**Calculated density of states near the Fermi level, volume per atom and density of crystals of space group Pm-3m**

The following table gives the calculated density of states near the Fermi level, volume per atom and density of 13 crystals of space group Pm-3m. The calculations were carried out with WC in GPAW. The mean atomic mass is listed for reference. It was not computed. It is fixed by the formula.

| crystal | mean atomic mass (u) | DOS within 0.2 eV of the Fermi level (states/eV per atom) | volume per atom (Å³) | density (g/cm³) |
|---|---|---|---|---|
| Sn | 118.7 | 0.557 | 27.8 | 7.08 |
| Si | 28.1 | 0.428 | 16.0 | 2.91 |
| GaCo3N | 52.1 | 0.665 | 10.2 | 8.44 |
| GaCd3N | 84.2 | 0.591 | 18.8 | 7.44 |
| GaFe3N | 50.3 | 1.066 | 10.2 | 8.21 |
| Mn3AlC | 40.8 | 0.719 | 10.7 | 6.30 |
| Lu3InN | 130.7 | 0.365 | 19.8 | 10.98 |
| Ge | 72.6 | 0.463 | 19.1 | 6.30 |
| LaB6 | 29.1 | 0.130 | 10.1 | 4.80 |
| Lu3InC | 130.3 | 0.133 | 21.0 | 10.32 |
| Sc3InN | 52.7 | 0.462 | 17.2 | 5.09 |
| Cr3GaN | 47.9 | 1.010 | 10.9 | 7.32 |
| ZnFe3C | 49.0 | 0.698 | 10.5 | 7.77 |

A rough rule holds in this set. A larger volume per atom tends to come with a higher mean atomic mass. Treat it as a tendency only. Here is a case that breaks the rule. Si has a volume per atom of 16.0 Å³, GaCo3N one of 10.2 Å³. So the volume per atom is larger for Si. Its mean atomic mass is 28.1 u, though, and that is lower than 52.1 u for GaCo3N.

Compare two groups. Group one: the 3 crystals that contain indium, with a mean volume per atom of 19.3 Å³. Group two: the rest, with 14.4 Å³. Which crystal has the largest volume per atom? It is Sn, at 27.8 Å³. The smallest belongs to LaB6, at 10.1 Å³.